Here we report calculated effective hole mass, band gap and density for 6 crystals of space group Imma. All values come from PBEsol calculations run in GPAW.

| crystal | hole mass (mₑ) | band gap (eV) | density (g/cm³) |
|---|---|---|---|
| LuAlO3 | 1.1 | 4.5 | 8.309 |
| Tl2BrCl | 0.3 | 1.8 | 6.534 |
| YAlO3 | 1.0 | 4.4 | 5.378 |
| TiZnO3 | 1.2 | 1.9 | 5.309 |
| MgTiO3 | 0.9 | 1.9 | 3.937 |
| Si2Ge | 0.2 | 0.4 | 3.398 |

Looking at the band gap, the largest value belongs to LuAlO3 (4.5 eV) and the smallest to Si2Ge (0.4 eV). The band gap and the effective hole mass largely go together in this set: a larger band gap usually comes with a larger effective hole mass. Compare YAlO3 and TiZnO3. YAlO3 has the larger band gap, 4.4 eV against 1.9 eV, yet the effective hole mass of YAlO3, at 1.0 mₑ, is smaller than the 1.2 mₑ of TiZnO3.